## Calculated minimum direct gap, electron affinity and ionisation energy for films that contain oxygen

For 6 films that contain oxygen, minimum direct gap, electron affinity and ionisation energy were calculated with HSE06+D3(BJ)-ATM using the unnamed plane-wave code. The results are tabulated below. The crystal structures were relaxed beforehand with PBE.

```
crystal	crystal structure	film	minimum direct gap (eV)	electron affinity (eV)	ionisation energy (eV)
LaAgSO(100)	P4/nmm	16.4 Å	2.040	2.5	4.51
Mg3ZnO4(11-20)	R-3m	7.6 Å	2.736	2.8	5.49
InGaZnO4(11-20)	R3m	8.4 Å	3.004	4.2	7.10
TiO2(001)	I4_1/amd	19.4 Å	3.120	4.4	7.20
SnSiO4(100)	P-42_1m	11.3 Å	3.635	5.0	8.68
LiLaTiO4(100)	P4/nmm	7.5 Å	4.545	1.5	6.05
```

The minimum direct gap and the ionisation energy largely follow each other: a larger minimum direct gap usually comes with a higher ionisation energy. An exception: the minimum direct gap of LiLaTiO4(100) is larger than that of TiO2(001) (4.545 eV against 3.120 eV), whereas its ionisation energy is lower (6.05 eV against 7.20 eV).